This screening covers 10 point defects in crystals that contain vanadium. For each crystal, the density of states near the Fermi level and maximum atomic spin moment were computed at the PBE+D3(BJ) level using VASP.

```
crystal,crystal structure,defect,DOS within 0.4 eV of the Fermi level (states/eV per atom),max. spin moment of an atom (μB)
VMoS4,P-6m2,"Te-doped, cell of 24 atoms",0.34,0.69
Nb3VTe4Se4,P3m1,25% I,0.57,0.81
NbVSe4,P-6m2,"Mo-doped, cell of 24 atoms",0.55,0.85
Nb3VSe8,P3m1,"V-on-Nb antisite (site 3 of 3), cell of 36 atoms",0.62,1.07
VTeSe,P-6m2,"Te-on-Se antisite, cell of 24 atoms",0.64,0.85
VWTe2S2,P-6m2,12.5% Sb,0.48,0.38
TaVW2Se8,Pmm2,"Se vacancy (site 1 of 4), cell of 23 atoms",0.24,0.00
VMoTe2S2,P3m1,"Te vacancy (next to 3 Mo), cell of 23 atoms",0.46,0.70
V2TeS3,P3m1,"S-on-Te antisite, cell of 24 atoms",0.57,0.83
TiVS4,P-3m1,"Al-doped, −2.4% biaxial strain in the (0001) plane, cell of 24 atoms",0.39,0.18
```

Crystals with a higher density of states near the Fermi level tend to have a larger maximum atomic spin moment. The trend is not strict. Compare Nb3VTe4Se4 with 25% I with Mo-doped NbVSe4. The density of states near the Fermi level is 0.57 states/eV per atom for Nb3VTe4Se4 with 25% I and 0.55 states/eV per atom for Mo-doped NbVSe4. The maximum atomic spin moment, however, is 0.81 μB for Nb3VTe4Se4 with 25% I and 0.85 μB for Mo-doped NbVSe4, so that of Nb3VTe4Se4 with 25% I is smaller. The density of states near the Fermi level of the Te-on-Se antisite in VTeSe is the highest in this set, at 0.64 states/eV per atom. At the other end, the Se vacancy in TaVW2Se8 has a density of states near the Fermi level of 0.24 states/eV per atom. The 3 crystals that contain niobium have a mean density of states near the Fermi level of 0.58 states/eV per atom. For the others, the mean is 0.45 states/eV per atom.